## Table of volume per atom and band gap for crystals that contain magnesium

For 9 crystals that contain magnesium I ran PBE calculations in Quantum ESPRESSO 7.5 to get the volume per atom and band gap. The values are in the table.

```
crystal     structure  volume per atom (Å³)  band gap (eV)
MgZn5Sb4        P-42m                26.291          0.000
MgCd3            R-3m                22.338          0.000
Li3Mg5          Im-3m                21.000          0.000
MgZnNiAu       P4/mmm                15.186          0.000
Mg2WMoO8           C2                13.245          3.356
MgNi3B          Pm-3m                11.553          0.000
CaMgC2O6          R-3                11.027          5.070
MgO2             R-3m                10.375          2.323
Li2MgMn3O8       R-3m                10.093          0.981
```

I get the smallest volume per atom for Li2MgMn3O8 (10.093 Å³) and the largest volume per atom for MgZn5Sb4 (26.291 Å³). On the whole the volume per atom falls as the band gap rises, with some exceptions. One exception is Mg2WMoO8: its band gap is larger than that of Li2MgMn3O8 (3.356 eV against 0.981 eV), yet its volume per atom is larger (13.245 Å³ against 10.093 Å³). The 4 crystals that contain oxygen have a mean volume per atom of 11.185 Å³, the others one of 19.274 Å³.